# Single layers: mean nearest-neighbour distance and electron affinity

The table below gives the mean nearest-neighbour distance and electron affinity of 7 single layers, calculated with PBE in GPAW 26.7.0.

```
crystal        mean nearest-neighbour distance (Å)  electron affinity (eV)
ZrHfSe4                                     2.6895                    5.08
As4Se5S                                     2.3890                    3.74
Zr2Hf2TeSe3S4                               2.6151                    5.08
ZrHf2TiS8                                   2.5095                    5.58
AlBSb2                                      2.2654                    4.23
CuAgI2                                      2.7191                    3.41
Zr3HfS8                                     2.5619                    5.27
```

The mean nearest-neighbour distance ranges from 2.2654 Å for AlBSb2 to 2.7191 Å for CuAgI2. Judged from this table, electron affinity and mean nearest-neighbour distance are not related in any obvious manner.